# Crystals of space group P31m: density, formation energy and mean nearest-neighbour distance

The table that follows gathers 8 crystals of space group P31m together with their density, formation energy and mean nearest-neighbour distance. The values are not measured but calculated, with PET-OMat-S as implemented in UPET. The mean atomic mass is derived from the formula of each crystal and not from the calculations. I should add that these calculations say nothing about whether each of these crystals can actually be made. Some are known only from calculations.

```
crystal,density (g/cm³),formation energy (eV/atom),mean atomic mass (u),mean nearest-neighbour distance (Å)
SiGe2Sn,4.67,0.085,73.01,2.49
Li3Sc2AlAs3I3,4.11,-0.924,61.93,2.66
Si2GeSn,4.15,0.088,61.88,2.45
Al3GaB2As6,4.27,-0.160,51.82,2.26
Ca6As3BrCl2,2.74,-1.658,51.34,2.85
Ga5InN6,6.11,-0.410,45.62,1.98
Al5GaAs2N4,3.95,-0.686,34.21,2.00
Mg3SiGe2N6,3.84,-0.577,27.53,1.83
```

Looking down the table, I see that the crystals with a higher mean atomic mass mostly show a larger mean nearest-neighbour distance too. Consider SiGe2Sn and Ca6As3BrCl2. The mean atomic mass is 73.01 u for SiGe2Sn and 51.34 u for Ca6As3BrCl2, so SiGe2Sn has the higher mean atomic mass. Its mean nearest-neighbour distance, however, is smaller: 2.49 Å, as against 2.85 Å. No crystal in the table exceeds Ca6As3BrCl2 in mean nearest-neighbour distance (2.85 Å), and none falls below Mg3SiGe2N6 (1.83 Å). Although the mean atomic mass of Al3GaB2As6 (51.82 u) is close to that of Ca6As3BrCl2 (51.34 u), their mean nearest-neighbour distances differ markedly, at 2.26 Å and 2.85 Å.